# Band gap and effective electron mass across a set of crystals of three elements

For this exercise we calculated the band gap and effective electron mass of 6 crystals of three elements with PBE, using FLEUR, and collected the results in the table. The structures used here were not relaxed with the same method: they had been relaxed with LDA beforehand. Unlike the other values, the mean atomic mass needs no calculation beyond the formula.

```
crystal,structure,band gap (eV),mean atomic mass (u),electron mass (mₑ)
YGaN2,P3m1,1.081,46.66,0.2
YAlN2,P-6m2,0.547,35.98,0.2
Mg5ZnO6,P-3m1,3.792,23.57,0.4
KMgSb,P4/nmm,1.342,61.72,0.3
Mg4ZnO5,Immm,3.556,24.26,0.3
HfGeO4,Cmmm,1.828,52.52,0.4
```

Crystals with a larger band gap mostly have a larger effective electron mass as well, although this is a tendency rather than a strict rule. Mg4ZnO5 and HfGeO4 go against this. The band gap is larger for Mg4ZnO5 (3.556 eV) than for HfGeO4 (1.828 eV), whereas the effective electron mass of Mg4ZnO5, 0.3 mₑ, is smaller than that of HfGeO4, 0.4 mₑ.